**Calculated density of states near the Fermi level, volume per atom and band gap for crystals that contain sulfur**

For 9 crystals that contain sulfur we calculated density of states near the Fermi level, volume per atom and band gap with PBEsol, using VASP 6.6.1, and collected the results in the table.

```json
[
  {"crystal": "HfTiS4", "structure": "R-3m", "DOS within 0.2 eV of the Fermi level (states/eV per atom)": 0.41, "volume per atom (Å³)": 16.9, "band gap (eV)": 0.0},
  {"crystal": "PdPtS2", "structure": "P-3m1", "DOS within 0.2 eV of the Fermi level (states/eV per atom)": 0.42, "volume per atom (Å³)": 16.0, "band gap (eV)": 0.0},
  {"crystal": "HfSeSN2", "structure": "I-4m2", "DOS within 0.2 eV of the Fermi level (states/eV per atom)": 0.55, "volume per atom (Å³)": 15.4, "band gap (eV)": 0.0},
  {"crystal": "MnCoS2", "structure": "P-3m1", "DOS within 0.2 eV of the Fermi level (states/eV per atom)": 0.56, "volume per atom (Å³)": 12.4, "band gap (eV)": 0.0},
  {"crystal": "FeCu2SnS4", "structure": "I-42m", "DOS within 0.2 eV of the Fermi level (states/eV per atom)": 0.40, "volume per atom (Å³)": 19.0, "band gap (eV)": 0.0},
  {"crystal": "Y2Fe2S3O3", "structure": "P-4m2", "DOS within 0.2 eV of the Fermi level (states/eV per atom)": 0.64, "volume per atom (Å³)": 14.9, "band gap (eV)": 0.0},
  {"crystal": "BePbS2", "structure": "R-3m", "DOS within 0.2 eV of the Fermi level (states/eV per atom)": 0.09, "volume per atom (Å³)": 18.1, "band gap (eV)": 0.0},
  {"crystal": "PtS2", "structure": "Pnnm", "DOS within 0.2 eV of the Fermi level (states/eV per atom)": 0.42, "volume per atom (Å³)": 17.5, "band gap (eV)": 0.0},
  {"crystal": "Cu2ZnSnS4", "structure": "P-42m", "DOS within 0.2 eV of the Fermi level (states/eV per atom)": 0.08, "volume per atom (Å³)": 19.4, "band gap (eV)": 0.0}
]
```

Crystals with a larger volume per atom mostly have a lower density of states near the Fermi level. The tendency does not hold for FeCu2SnS4 and BePbS2. The volume per atom of FeCu2SnS4 is larger, at 19.0 Å³ against 18.1 Å³, but its density of states near the Fermi level is higher: 0.40 states/eV per atom against 0.09 states/eV per atom. For the volume per atom, the two ends of the table are MnCoS2 at 12.4 Å³ and Cu2ZnSnS4 at 19.4 Å³.